Crystals of space group Pna2_1 that contain nitrogen: minimum direct gap, lattice parameter b and lattice parameter c

The table below lists the minimum direct gap, lattice parameter b and lattice parameter c of 8 crystals of space group Pna2_1 that contain nitrogen, and every value in it was calculated with PBEsol in the unnamed code.

| crystal | minimum direct gap (eV) | b (Å) | c (Å) |
|---|---|---|---|
| BeSiN2 | 5.12 | 5.740 | 4.6729 |
| ScAlN2 | 2.56 | 6.848 | 4.7914 |
| MgSiN2 | 4.46 | 6.472 | 4.9938 |
| ZnSiN2 | 3.60 | 6.235 | 5.0246 |
| MnSiN2 | 1.45 | 6.333 | 5.0804 |
| MgGeN2 | 2.74 | 6.625 | 5.1770 |
| CdSiN2 | 2.16 | 6.672 | 5.2512 |
| CdGeN2 | 1.06 | 6.850 | 5.4239 |

If we sort the table by lattice parameter c, CdGeN2 comes out on top with 5.4239 Å, and BeSiN2 sits at the bottom with 4.6729 Å. As a rule of thumb for this table, a larger minimum direct gap mostly comes with a smaller lattice parameter c, even if not every pair of crystals follows it. We should not expect the rule to hold for every pair. For ZnSiN2 and ScAlN2, the minimum direct gap values are 3.60 eV and 2.56 eV, so ZnSiN2 has the larger one, but the lattice parameter c values are 5.0246 Å and 4.7914 Å, and the lattice parameter c of ZnSiN2 is larger.